For 8 crystals of space group Cm that contain copper, mean nearest-neighbour distance, formation energy and density of states near the Fermi level were computed at the PBE level with the unnamed plane-wave code, as listed below.

| crystal | mean nearest-neighbour distance (Å) | formation energy (eV/atom) | DOS within 0.2 eV of the Fermi level (states/eV per atom) |
|---|---|---|---|
| Al5Cu3Rh2 | 2.496 | -0.5013 | 0.3 |
| Al2NiCu | 2.506 | -0.3920 | 0.2 |
| Al3Cu4AgPt2 | 2.506 | -0.3396 | 0.4 |
| Al5NiCu4 | 2.451 | -0.3157 | 0.2 |
| AlNiCu | 2.483 | -0.2728 | 0.5 |
| ZrCu | 2.652 | -0.1499 | 1.0 |
| NiCuAgPd | 2.639 | 0.1024 | 0.9 |
| NiCu2Ru | 2.530 | 0.1890 | 1.2 |

The 5 crystals that contain aluminium have a mean density of states near the Fermi level of 0.3 states/eV per atom, the others one of 1.0 states/eV per atom. A higher formation energy tends to go with a higher density of states near the Fermi level in this set. Al5NiCu4 and Al5Cu3Rh2 go against this: Al5NiCu4 has the higher formation energy (-0.3157 eV/atom against -0.5013 eV/atom), yet its density of states near the Fermi level is lower, 0.2 states/eV per atom against 0.3 states/eV per atom.